### Electron affinity and minimum direct gap, computed for films with (100) faces

This table lists electron affinity and minimum direct gap for 7 films with (100) faces, all calculated with LDA in Quantum ESPRESSO 7.5. For the structures, we started from ones relaxed with PBEsol.

| crystal | crystal structure | film | electron affinity (eV) | minimum direct gap (eV) |
|---|---|---|---|---|
| K2HgO2(100) | I4/mmm | 7.8 Å | 1.732 | 1.428 |
| SiGe(100) | C2/m | 12.8 Å, H-capped | 3.857 | 0.809 |
| SiGeSn(100) | C2/m | 6.2 Å, H-capped | 3.887 | 0.990 |
| ZrO2(100) | P4_2/mnm | 9.7 Å | 3.929 | 3.955 |
| SrTiO3(100) | I4/mcm | 11.0 Å | 4.111 | 2.520 |
| Nb2O5(100) | C2/m | 6.4 Å | 4.171 | 2.932 |
| GaInSe2(100) | Pmn2_1 | 9.9 Å | 4.866 | 0.856 |

Between minimum direct gap and electron affinity there's no clear relation in this table.